## Calculated mean nearest-neighbour distance, density and formation energy of crystals that contain arsenic

Here I collect 12 crystals that contain arsenic together with their mean nearest-neighbour distance, density and formation energy. All values come from my own PET-MAD-S 1.6 calculations in UPET.

```
crystal       structure  mean nearest-neighbour distance (Å)  density (g/cm³)  formation energy (eV/atom)
Bi7As               R3m                                2.926            9.089                      0.0084
Ag4AsCl            R-3m                                2.669            7.431                     −0.0103
In5AsN4            Imm2                                2.211            6.681                     −0.0705
In7Sb5As2           R3m                                2.745            5.612                     −0.2599
In4Sb2AsP         P-42m                                2.662            5.450                     −0.2688
Zn2As3I            C2/c                                2.504            5.643                     −0.3192
AlGa7Sb2As5P         Pm                                2.455            5.049                     −0.3907
AlIn2As2P            Pm                                2.503            4.727                     −0.4434
KHgAs          P6_3/mmc                                2.960            5.857                     −0.4592
Al2Ga3As3P2        Imm2                                2.397            4.185                     −0.5408
Al5As3P2          I-4m2                                2.415            3.191                     −0.6569
Y4AsPSe3          P-6m2                                2.824            4.645                     −1.6617
```

If I compare two crystals from the table, the one with the higher density more often than not has the higher formation energy. Not every pair fits. For KHgAs and In4Sb2AsP the density is 5.857 g/cm³ and 5.450 g/cm³, the formation energy −0.4592 eV/atom and −0.2688 eV/atom, so KHgAs has the lower formation energy in spite of its higher density.